This log entry collects the bulk modulus, volume per atom and Poisson's ratio of 14 crystals of two elements, calculated at the PBEsol+D3(BJ) level in SIESTA 5.4.2.

| crystal | bulk modulus (GPa) | volume per atom (Å³) | Poisson's ratio |
|---|---|---|---|
| NaCl (rock salt) | 30 | 20.944 | 0.2537 |
| InSe (R3m) | 35 | 28.241 | 0.2846 |
| CdTe (wurtzite) | 46 | 33.226 | 0.3834 |
| InSb (zinc blende) | 46 | 34.007 | 0.3002 |
| HgTe (wurtzite) | 52 | 33.779 | 0.4036 |
| AlSb (zinc blende) | 58 | 28.737 | 0.2829 |
| InAs (Pa-3) | 61 | 25.154 | 0.3114 |
| InP (wurtzite) | 69 | 25.154 | 0.3022 |
| MgSe (rock salt) | 72 | 19.887 | 0.2132 |
| GaAs (Pa-3) | 74 | 20.549 | 0.2464 |
| CuCl (rock salt) | 82 | 15.165 | 0.4331 |
| SrO (rock salt) | 102 | 16.490 | 0.2316 |
| MgO (rock salt) | 166 | 9.272 | 0.1657 |
| SiC (wurtzite) | 225 | 10.316 | 0.1764 |

- There is a general tendency for a higher bulk modulus to come with a smaller volume per atom.
- An exception is HgTe against NaCl. Its bulk modulus is higher (52 GPa against 30 GPa), yet its volume per atom is larger (33.779 Å³ against 20.944 Å³).
- Range of volume per atom: from 9.272 Å³ for MgO up to 34.007 Å³ for InSb.